### A comparison of net spin moment per atom and work function across films with (100) faces

This table summarizes calculated values of net spin moment per atom and work function for 6 films with (100) faces. Each value comes from vdW-DF-cx, as implemented in SIESTA. The structures used here had previously been relaxed with PBEsol.

```json
[
  {"crystal": "CoCu(100)", "crystal structure": "C2/m", "film": "4.0 Å", "net moment per atom (μB)": 0.8, "work function (eV)": 4.82},
  {"crystal": "VPt3(100)", "crystal structure": "I4/mmm", "film": "7.7 Å", "net moment per atom (μB)": 0.2, "work function (eV)": 5.06},
  {"crystal": "TiVO4(100)", "crystal structure": "P-42_1m", "film": "4.6 Å", "net moment per atom (μB)": 0.2, "work function (eV)": 5.02},
  {"crystal": "NaNiO2(100)", "crystal structure": "C2/m", "film": "10.0 Å", "net moment per atom (μB)": 0.3, "work function (eV)": 4.95},
  {"crystal": "FeNi(100)", "crystal structure": "P4/nmm", "film": "7.3 Å", "net moment per atom (μB)": 1.7, "work function (eV)": 4.03},
  {"crystal": "Fe2TeSe(100)", "crystal structure": "Pmmn", "film": "5.8 Å", "net moment per atom (μB)": 0.8, "work function (eV)": 4.46}
]
```

The largest work function in the table belongs to VPt3(100) (5.06 eV), and the smallest to FeNi(100) (4.03 eV). In most cases, a crystal with a larger net spin moment per atom than another has a smaller work function.